Listed here are 8 crystals of space group Ibam that contain boron, each with its volume per atom, lattice parameter c, net spin moment per atom outside the frozen 4f shells and lattice parameter b as calculated in VASP at the PBE level.

| crystal | volume per atom (Å³) | c (Å) | net moment per atom, without frozen 4f (μB) | b (Å) |
|---|---|---|---|---|
| Sm2FeB4 | 15.92 | 5.22 | 0.2 | 10.816 |
| Nd2CrB4 | 17.09 | 5.38 | 0.4 | 10.730 |
| Sm2NiB2C2 | 14.71 | 5.14 | 0.0 | 10.441 |
| Tm2CoB4 | 14.33 | 5.04 | 0.0 | 10.431 |
| Tm2FeB4 | 14.41 | 5.06 | 0.2 | 10.312 |
| Er2MnB4 | 14.95 | 5.16 | 0.4 | 10.111 |
| Tb2VB4 | 15.67 | 5.24 | 0.0 | 10.049 |
| Tm2MnB4 | 14.77 | 5.14 | 0.4 | 10.043 |

The largest lattice parameter c in the table belongs to Nd2CrB4 (5.38 Å), and the smallest to Tm2CoB4 (5.04 Å). On the whole, the volume per atom follows the lattice parameter c: where the lattice parameter c is larger, the volume per atom tends to be larger too.

The tendency does not hold for Tb2VB4 and Sm2FeB4. Although the lattice parameter c of Tb2VB4 is larger (5.24 Å against 5.22 Å), its volume per atom is smaller than that of Sm2FeB4 (15.67 Å³ against 15.92 Å³). For the 3 crystals that contain thulium, the lattice parameter c averages 5.08 Å, whereas the other crystals come to 5.23 Å on average.

PBE usually gives volumes slightly larger than measured, and so densities that are slightly too low.